# Calculated minimum direct gap, effective electron mass and density of crystals of space group I4mm

Using VASP with PBEsol, the minimum direct gap, effective electron mass and density were calculated for each of 11 crystals of space group I4mm, and the table records the results.

```json
[
  {"crystal": "CaLaScO4", "minimum direct gap (eV)": 2.3, "electron mass (mₑ)": 0.688, "density (g/cm³)": 4.75},
  {"crystal": "LaScCdO4", "minimum direct gap (eV)": 1.7, "electron mass (mₑ)": 0.676, "density (g/cm³)": 6.02},
  {"crystal": "Ba3ZrHfO7", "minimum direct gap (eV)": 3.3, "electron mass (mₑ)": 0.516, "density (g/cm³)": 6.97},
  {"crystal": "Sr3HfSnO7", "minimum direct gap (eV)": 3.4, "electron mass (mₑ)": 0.433, "density (g/cm³)": 6.48},
  {"crystal": "ZrTiGe2O6", "minimum direct gap (eV)": 2.6, "electron mass (mₑ)": 0.428, "density (g/cm³)": 4.79},
  {"crystal": "Ca3NbAlO7", "minimum direct gap (eV)": 1.0, "electron mass (mₑ)": 0.402, "density (g/cm³)": 4.02},
  {"crystal": "Mg2ZnSnO4", "minimum direct gap (eV)": 2.3, "electron mass (mₑ)": 0.308, "density (g/cm³)": 5.30},
  {"crystal": "YScInN3", "minimum direct gap (eV)": 0.6, "electron mass (mₑ)": 0.274, "density (g/cm³)": 6.30},
  {"crystal": "Sc3GaInN5", "minimum direct gap (eV)": 0.4, "electron mass (mₑ)": 0.258, "density (g/cm³)": 5.76},
  {"crystal": "LuScInN3", "minimum direct gap (eV)": 0.4, "electron mass (mₑ)": 0.230, "density (g/cm³)": 8.44},
  {"crystal": "YSc2Al2N5", "minimum direct gap (eV)": 0.4, "electron mass (mₑ)": 0.216, "density (g/cm³)": 4.55}
]
```

Sorting the crystals by density left their minimum direct gap values in no recognisable order. The density was highest for LuScInN3 and lowest for Ca3NbAlO7, with values of 8.44 g/cm³ and 4.02 g/cm³. For the 3 entries that contain indium, the mean density came to 6.83 g/cm³, whereas the other entries gave 5.36 g/cm³.